# Comparing point defects in crystals that contain sulfur by defect formation energy and density of states near the Fermi level

In this example, CP2K 2026.2 and rev-vdW-DF2 were used to calculate the defect formation energy and density of states near the Fermi level for 9 point defects in crystals that contain sulfur, and the results are collected in the table below.

```
crystal	crystal structure	defect	defect formation energy (eV)	DOS within 0.4 eV of the Fermi level (states/eV per atom)
Pt2TeSeS2	P3m1	Pt-on-Se antisite, cell of 24 atoms	1.1	0.235
HfWSe2S2	P3m1	Se vacancy (next to 3 W), cell of 23 atoms	3.7	0.275
ReMoSn2S8	Pmm2	Re-on-Sn antisite (site 1 of 2), cell of 24 atoms	-0.8	0.301
ZrSeS	P6_3mc	Se interstitial, cell of 25 atoms	0.7	0.340
TiPtS4	P-3m1	Pt vacancy, cell of 23 atoms	4.0	0.408
NbW2MoS8	Pmm2	S-on-W antisite (site 1 of 2), cell of 24 atoms	5.5	0.415
TaMoS4	P-6m2	Mo-on-S antisite (next to 3 Mo), cell of 24 atoms	4.2	0.422
HfNbS4	P-3m1	S vacancy (next to 3 Hf), cell of 23 atoms	4.2	0.527
TaWS4	P-6m2	W vacancy, cell of 23 atoms	6.1	0.638
```

Looking down the column, the W vacancy in TaWS4 has the highest density of states near the Fermi level in the table (0.638 states/eV per atom), while the Pt-on-Se antisite in Pt2TeSeS2 has the lowest (0.235 states/eV per atom). As a general pattern, the density of states near the Fermi level tends to be higher where the defect formation energy is higher. Some crystals may not follow it. Looking closely, the Pt-on-Se antisite in Pt2TeSeS2 and the Re-on-Sn antisite in ReMoSn2S8 do not fit the pattern. The defect formation energy is 1.1 eV for the Pt-on-Se antisite in Pt2TeSeS2 and -0.8 eV for the Re-on-Sn antisite in ReMoSn2S8, while the density of states near the Fermi level is 0.235 states/eV per atom for the Pt-on-Se antisite in Pt2TeSeS2 and 0.301 states/eV per atom for the Re-on-Sn antisite in ReMoSn2S8, so the density of states near the Fermi level of the Pt-on-Se antisite in Pt2TeSeS2 is lower. For a further exception, take the Se vacancy in HfWSe2S2 and the Se interstitial in ZrSeS. You would expect the Se vacancy in HfWSe2S2, with the higher defect formation energy of 3.7 eV against 0.7 eV, to follow the trend. Its density of states near the Fermi level, however, is lower: 0.275 states/eV per atom for the Se vacancy in HfWSe2S2 compared with 0.340 states/eV per atom for the Se interstitial in ZrSeS. Here is another way to group the data. Taking only the 3 crystals that contain selenium, the mean density of states near the Fermi level is 0.283 states/eV per atom. All the others give 0.452 states/eV per atom. The defects are neutral, and their energies are for atoms exchanged with the pure elements.